The following table summarizes the minimum direct gaps of 11 crystals of space group P2/m, as calculated with VASP at the HSE06 level. The atomic positions and cell parameters had been optimized with r2SCAN before these calculations were performed. The values of the mean atomic mass follow from the formula of each crystal and are not computed quantities.

\begin{tabular}{lrr}
\hline
crystal & minimum direct gap (eV) & mean atomic mass (u) \\
\hline
BaTiF6 & 2.904 & 37.4 \\
ScAl2GaN4 & 3.111 & 28.1 \\
YScIn2N4 & 3.175 & 52.4 \\
Cd8SeS7 & 0.936 & 75.2 \\
BaSiF6 & 4.352 & 34.9 \\
Y6ScAlN8 & 1.180 & 44.8 \\
PtSnO4 & 1.534 & 63.0 \\
ScAl2InN4 & 3.175 & 33.7 \\
ZrHf3Se8 & 0.676 & 104.9 \\
Pb8SeS7 & 0.889 & 122.6 \\
LuScIn2N4 & 3.173 & 63.2 \\
\hline
\end{tabular}

On the whole, crystals with a larger minimum direct gap are found to have a lower mean atomic mass. A deviation is observed for LuScIn2N4 compared with Y6ScAlN8. Its minimum direct gap is larger (3.173 eV against 1.180 eV), but its mean atomic mass (63.2 u) is higher than that of Y6ScAlN8 (44.8 u).